Results for point defects in crystals that contain barium: distance to the site's neighbours, change in volume per atom and gap between filled and empty levels

We calculated the distance to the site's neighbours, change in volume per atom and gap between filled and empty levels of 6 point defects in crystals that contain barium with rev-vdW-DF2, using CP2K. The results are collected in the table.

```
crystal    crystal structure                      defect  mean distance to neighbours (Å)  change in volume (%)  gap between filled and empty levels (eV)
Ba2ZrSnO6             P4/mmm  Sb-doped, cell of 40 atoms                           2.1122                  1.17                                     0.000
Ba2HfTiO6              Fm-3m  Zr-doped, cell of 40 atoms                           2.1149                  0.47                                     2.296
BaB6                   Pm-3m  Sr-doped, cell of 28 atoms                           3.1269                 -1.40                                     0.000
BaSi2                   Pnma  Pd-doped, cell of 24 atoms                           2.5912                 -1.67                                     0.102
BaH2                    Pnma  Sr-doped, cell of 24 atoms                           2.6843                 -2.55                                     2.804
BaTiO3                  Amm2   Y-doped, cell of 40 atoms                           2.7668                 -2.82                                     0.000
```

The distance to the site's neighbours ranged from 2.1122 Å for Sb-doped Ba2ZrSnO6 to 3.1269 Å for Sr-doped BaB6. The distance to the site's neighbours and the change in volume per atom mostly moved in opposite directions: where the distance to the site's neighbours was larger, the change in volume per atom was usually smaller. Comparing Sr-doped BaB6 with Sr-doped BaH2 gave an exception. Sr-doped BaB6 had a larger distance to the site's neighbours, 3.1269 Å against 2.6843 Å, and still a change in volume per atom that was larger, -1.40 % against -2.55 %. The mean distance to the site's neighbours was 2.3313 Å among the 3 crystals that contain oxygen and 2.8008 Å among the rest.